## Boron interstitials compared by maximum shift of a host atom and defect formation energy

The following table gives calculated maximum shift of a host atom and defect formation energy for 12 boron interstitials. The calculations used PET-OMAD-S and were carried out in UPET.

```json
[
  {"crystal": "PdPtSi2", "crystal structure": "Pmc2_1", "defect": "B interstitial, cell of 33 atoms", "max. shift of a host atom (Å)": 1.14, "defect formation energy (eV)": 2.4},
  {"crystal": "ZnAg", "crystal structure": "CsCl type", "defect": "B interstitial, cell of 33 atoms", "max. shift of a host atom (Å)": 0.47, "defect formation energy (eV)": 2.5},
  {"crystal": "WN", "crystal structure": "WC type", "defect": "B interstitial, +1% biaxial strain in the (0001) plane, cell of 37 atoms", "max. shift of a host atom (Å)": 0.74, "defect formation energy (eV)": 3.2},
  {"crystal": "In3Ni2", "crystal structure": "P-3m1", "defect": "B interstitial, cell of 31 atoms", "max. shift of a host atom (Å)": 0.34, "defect formation energy (eV)": 2.8},
  {"crystal": "Ti2NO", "crystal structure": "R-3m", "defect": "B interstitial, cell of 29 atoms", "max. shift of a host atom (Å)": 1.46, "defect formation energy (eV)": 3.3},
  {"crystal": "NiTe", "crystal structure": "NiAs type", "defect": "B interstitial, +0.5% biaxial strain in the (0001) plane, cell of 33 atoms", "max. shift of a host atom (Å)": 1.01, "defect formation energy (eV)": 2.7},
  {"crystal": "Nb3In", "crystal structure": "Pm-3n", "defect": "B interstitial, cell of 33 atoms", "max. shift of a host atom (Å)": 0.26, "defect formation energy (eV)": 1.4},
  {"crystal": "NaPt3B", "crystal structure": "P6/mmm", "defect": "B interstitial, cell of 31 atoms", "max. shift of a host atom (Å)": 0.10, "defect formation energy (eV)": -0.3},
  {"crystal": "TiMoN2", "crystal structure": "P-3m1", "defect": "B interstitial, cell of 37 atoms", "max. shift of a host atom (Å)": 0.11, "defect formation energy (eV)": 2.3},
  {"crystal": "B", "crystal structure": "R-3m", "defect": "B interstitial, cell of 49 atoms", "max. shift of a host atom (Å)": 0.12, "defect formation energy (eV)": 2.9},
  {"crystal": "Ti", "crystal structure": "fcc", "defect": "B interstitial, cell of 28 atoms", "max. shift of a host atom (Å)": 0.12, "defect formation energy (eV)": -0.2},
  {"crystal": "Ta2C", "crystal structure": "CdI2 type", "defect": "B interstitial, cell of 28 atoms", "max. shift of a host atom (Å)": 0.11, "defect formation energy (eV)": -0.2}
]
```

The table shows a positive tendency between maximum shift of a host atom and defect formation energy. A larger maximum shift of a host atom mostly comes with a higher defect formation energy. A counterexample: the B interstitial in PdPtSi2 (maximum shift of a host atom 1.14 Å, defect formation energy 2.4 eV) and the B interstitial in B (maximum shift of a host atom 0.12 Å, defect formation energy 2.9 eV). The maximum shift of a host atom of the B interstitial in PdPtSi2 is larger, yet its defect formation energy is lower. The largest maximum shift of a host atom in the table belongs to the B interstitial in Ti2NO, and the smallest maximum shift of a host atom belongs to the B interstitial in NaPt3B. Each defect is taken as neutral, and its energy is given for exchange of atoms with the pure elements.